### Crystals of space group Pnma that contain oxygen and their band gaps

HSE06 calculations performed in Quantum ESPRESSO 7.5 provide the band gaps of the 6 crystals of space group Pnma that contain oxygen collected here. The calculations were performed on structures relaxed beforehand with r2SCAN. The mean atomic mass is not a result of the calculations but follows directly from the chemical formula.

```
crystal	band gap (eV)	mean atomic mass (u)
CaCo2O4	2.89	31.7
K2ZrO3	5.25	36.2
Li3PO4	7.81	14.5
Ba2CdO3	3.25	72.5
Li3VO4	5.59	17.0
Li3NbO4	6.78	22.2
```

A higher mean atomic mass is, for most entries, accompanied by a smaller band gap. The trend does not hold for K2ZrO3 and CaCo2O4. Although the mean atomic mass of K2ZrO3, 36.2 u, is higher than that of CaCo2O4, 31.7 u, the band gap of K2ZrO3 (5.25 eV) is larger than that of CaCo2O4 (2.89 eV). With 7.81 eV, Li3PO4 has the largest band gap of all entries, whereas the band gap of CaCo2O4, 2.89 eV, is the smallest. Averaged over the 3 crystals that contain lithium, the band gap is 6.73 eV. For the remaining crystals the mean is 3.80 eV.